I calculated the distance to the site's neighbours, gap between filled and empty levels and change in volume per atom of 15 ruthenium-doped crystals with r2SCAN, using VASP 6.6.1, and the values are collected in the table below.

```
crystal,crystal structure,defect,mean distance to neighbours (Å),gap between filled and empty levels (eV),change in volume (%)
PbTe,rock salt,"Ru-doped, cell of 32 atoms",2.7890,0.52,-1.97
HfCoBi,half-Heusler,"Ru-doped, cell of 24 atoms",2.7224,0.00,1.82
PbSe,rock salt,"Ru-doped, cell of 54 atoms",2.6321,0.22,-1.74
IrSb3,Im-3,"Ru-doped, cell of 32 atoms",2.6113,0.00,0.01
CoSb3,Im-3,"Ru-doped, cell of 32 atoms",2.5911,0.00,1.33
FeSi,P2_13,"Ru-doped, cell of 32 atoms",2.5721,0.28,1.56
InSb,zinc blende,"Ru-doped, cell of 32 atoms",2.5625,0.00,-2.01
GaSb,zinc blende,"Ru-doped, cell of 32 atoms",2.5519,0.00,-0.49
Cu2ZnSnSe4,I-4,"Ru-doped, cell of 32 atoms",2.3857,0.38,-2.27
In2AsP,R3m,"Ru-doped, cell of 28 atoms",2.3426,0.00,-1.69
Si,diamond,"Ru-doped, cell of 54 atoms",2.3214,0.58,-0.20
GaInP2,Cm,"Ru-doped, cell of 32 atoms",2.2885,0.03,-0.57
InP,zinc blende,"Ru-doped, cell of 32 atoms",2.2809,0.00,-1.88
InN,wurtzite,"Ru-doped, cell of 48 atoms",1.9700,0.00,-0.37
SrCaOsH6,F-43m,"Ru-doped, cell of 36 atoms",1.7127,2.76,-0.28
```

The distance to the site's neighbours ranges from 1.7127 Å for Ru-doped SrCaOsH6 up to 2.7890 Å for Ru-doped PbTe. In this table, distance to the site's neighbours does not follow change in volume per atom in any consistent direction.